# Computed maximum shift of a host atom and outward shift of the neighbours for point defects in crystals that contain bromine

The table below lists the maximum shift of a host atom and outward shift of the neighbours of 8 point defects in crystals that contain bromine, calculated with PET-OMat-S+D3(BJ) in UPET.

```
crystal  crystal structure                                                                 defect  max. shift of a host atom (Å)  mean outward shift of neighbours (Å)
LiH2BrO               Cmcm                             Li vacancy (2-fold site), cell of 39 atoms                          0.201                                  0.15
AgBr             rock salt                                           Ag vacancy, cell of 31 atoms                          0.045                                  0.04
GaSBr                 Pmmn                                           Ga vacancy, cell of 23 atoms                          1.156                                  0.11
BiBrO               P4/nmm                                           Br vacancy, cell of 23 atoms                          0.059                                 -0.01
NaBr                  R-3m  Na vacancy, +1.5% biaxial strain in the (111) plane, cell of 31 atoms                          0.121                                  0.11
AlCuBrN         I2_12_12_1  Cu vacancy, +1.6% biaxial strain in the (001) plane, cell of 31 atoms                          0.104                                  0.00
SbSeBr                Pnma                                    Br-on-Se antisite, cell of 24 atoms                          0.271                                  0.14
K2BrCl              P4/mmm                    K vacancy (next to 2 Br and 4 Cl), cell of 31 atoms                          0.141                                  0.08
```

Start with the extremes: the outward shift of the neighbours is largest for the Li vacancy in LiH2BrO, at 0.15 Å, and smallest for the Br vacancy in BiBrO, at -0.01 Å. In most cases a crystal with a larger maximum shift of a host atom than another also has a larger outward shift of the neighbours. The Li vacancy in LiH2BrO and the Ga vacancy in GaSBr break the rule: the Ga vacancy in GaSBr has a larger maximum shift of a host atom (1.156 Å against 0.201 Å) and still a smaller outward shift of the neighbours (0.11 Å against 0.15 Å).